The table below lists the band gap, mean nearest-neighbour distance, work function and surface energy of 10 films with (100) faces that contain magnesium, as calculated with r2SCAN in the unnamed plane-wave code.

| crystal | crystal structure | film | band gap (eV) | mean nearest-neighbour distance (Å) | work function (eV) | surface energy (J/m²) |
|---|---|---|---|---|---|---|
| MgIn3(100) | I4/mmm | 9.2 Å | 0.0 | 3.1993 | 4.13 | 0.520 |
| Li2Mg(100) | Cmcm | 4.9 Å | 0.0 | 3.0216 | 2.69 | 0.473 |
| BaMgAgGe2(100) | I-4m2 | 9.0 Å | 0.0 | 2.7630 | 3.34 | 0.904 |
| LaMg2Zn2(100) | I4/mmm | 8.6 Å | 0.0 | 2.7301 | 3.32 | 0.981 |
| MgPd2Pt5(100) | I4/mmm | 9.7 Å | 0.0 | 2.7178 | 5.15 | 2.010 |
| MgNb2S4(100) | Pnnm | 11.5 Å | 0.0 | 2.4615 | 4.63 | 1.593 |
| Mg4NiO5(100) | C2/m | 12.8 Å | 0.0 | 2.0065 | 4.21 | 3.433 |
| MgZnO2(100) | Cmmm | 7.8 Å | 0.0 | 1.8930 | 6.05 | 3.171 |
| Mg3Zn2O5(100) | C2/m | 4.3 Å | 0.0 | 1.8800 | 5.26 | 2.827 |
| MgGa2SiN4(100) | I-42m | 4.5 Å | 0.0 | 1.8053 | 5.80 | 3.401 |

At the extremes of the table are MgIn3(100), whose mean nearest-neighbour distance of 3.1993 Å is the largest mean nearest-neighbour distance listed, and MgGa2SiN4(100), whose mean nearest-neighbour distance of 1.8053 Å is the smallest mean nearest-neighbour distance. In general, the surface energy decreases as the mean nearest-neighbour distance increases, although the correspondence is not strict. Mg4NiO5(100) departs from this tendency. Its mean nearest-neighbour distance is larger than that of Mg3Zn2O5(100) (2.0065 Å against 1.8800 Å), yet its surface energy is higher (3.433 J/m² against 2.827 J/m²).